The table lists formation energy, elastic constant C12 and mean nearest-neighbour distance for 7 crystals that contain tin. All values are calculated with vdW-DF-C09 in SIESTA 5.4.2.

| crystal | formation energy (eV/atom) | C12 (GPa) | mean nearest-neighbour distance (Å) |
|---|---|---|---|
| MgSnN2 (P3m1) | -0.522 | 86.2 | 2.0680 |
| SrInSn (P6_3/mmc) | -0.623 | 36.3 | 3.0685 |
| MoSnS4 (P-6m2) | -0.644 | 62.8 | 2.5183 |
| NbSn3S8 (P-3m1) | -0.737 | 41.0 | 2.5394 |
| CaSn3Se4 (Pm-3m) | -0.962 | 13.4 | 3.0040 |
| Li2ZnSnS4 (I-42m) | -1.024 | 48.6 | 2.3788 |
| SnPbO2 (P4/nmm) | -1.295 | 73.8 | 2.2925 |

Mostly, a crystal with a larger mean nearest-neighbour distance has a lower elastic constant C12. SrInSn and CaSn3Se4 go against this. SrInSn has the larger mean nearest-neighbour distance (3.0685 Å against 3.0040 Å) but a higher elastic constant C12 (36.3 GPa against 13.4 GPa). Elastic constant C12 ranges from 13.4 GPa for CaSn3Se4 to 86.2 GPa for MgSnN2.